Calculated substitution energy and change in volume per atom for point defects in crystals that contain molybdenum

The table lists substitution energy and change in volume per atom for 12 point defects in crystals that contain molybdenum. All values were calculated with PBEsol in VASP 6.6.1.

```
crystal      crystal structure                                                               defect  substitution energy (eV)  change in volume (%)
TaNbMoP3                    R3                                            S-doped, cell of 24 atoms                     0.084                  −0.1
NbPt4MoSi6                  Pm                                           Pd-doped, cell of 24 atoms                     0.350                  −0.1
TaMoN2                    P3m1                                            W-doped, cell of 32 atoms                     0.459                   0.1
HfMoN2                   P-6m2                                            C-doped, cell of 36 atoms                     1.134                   0.2
AlRu2Mo                Heusler                                           Ta-doped, cell of 32 atoms                    −1.672                   0.4
TiAl6Mo                 P4/mmm  Zr-doped, −1.2% biaxial strain in the (001) plane, cell of 32 atoms                     0.024                   0.8
MoN2                  P6_3/mmc                                           Nb-doped, cell of 24 atoms                    −0.345                   1.0
WMoO6                   P4/nmm                                           Nb-doped, cell of 32 atoms                    −0.012                   1.0
TaWMoN3                   P3m1                                           Zr-doped, cell of 24 atoms                    −3.486                   1.3
Ti3Al8Mo                  Imm2                                           Cd-doped, cell of 24 atoms                     0.800                   1.3
RbMo3Te3                P6_3/m                                           Cs-doped, cell of 28 atoms                    −0.124                   1.5
NiPt4Mo2Si5                 Pm                                           Sb-doped, cell of 24 atoms                     0.820                   2.4
```

Knowing the change in volume per atom of a crystal here says little about its substitution energy. The substitution energy spans from −3.486 eV for Zr-doped TaWMoN3 to 1.134 eV for C-doped HfMoN2. The defect energies are for neutral defects. Atoms are exchanged with the pure elements.